Calculations with PBE+D3(BJ) in PySCF gave minimum direct gaps for 11 crystals of space group P-4m2, as tabulated below. The calculations used structures previously relaxed with PBEsol. Unlike the other columns, mean atomic mass follows from the formula alone.

```
crystal   minimum direct gap (eV)  mean atomic mass (u)
GaAlP2                      1.725                  39.7
KLiH2S2                     3.096                  18.7
GaAl3As4                    1.488                  56.3
GaAlAs2                     1.070                  61.6
AlBN2                       3.058                  16.5
AlInAs2                     0.729                  72.9
MgHgS2                      1.151                  72.3
AlBAs2                      0.685                  46.9
GaAlSb2                     0.597                  85.1
Ga2AsP                      1.077                  61.3
Al3GaSb4                    0.909                  79.7
```

Crystals with a larger minimum direct gap mostly have a lower mean atomic mass. MgHgS2 and AlBAs2 do not fit this pattern. Minimum direct gap is larger for MgHgS2 (1.151 eV against 0.685 eV), while its mean atomic mass is higher (72.3 u against 46.9 u). Of all entries, KLiH2S2 shows the largest minimum direct gap and GaAlSb2 the smallest: 3.096 eV against 0.597 eV. In the series GaAlP2 1.725 eV, GaAlAs2 1.070 eV, GaAlSb2 0.597 eV, only one element changes, and minimum direct gap decreases at every step.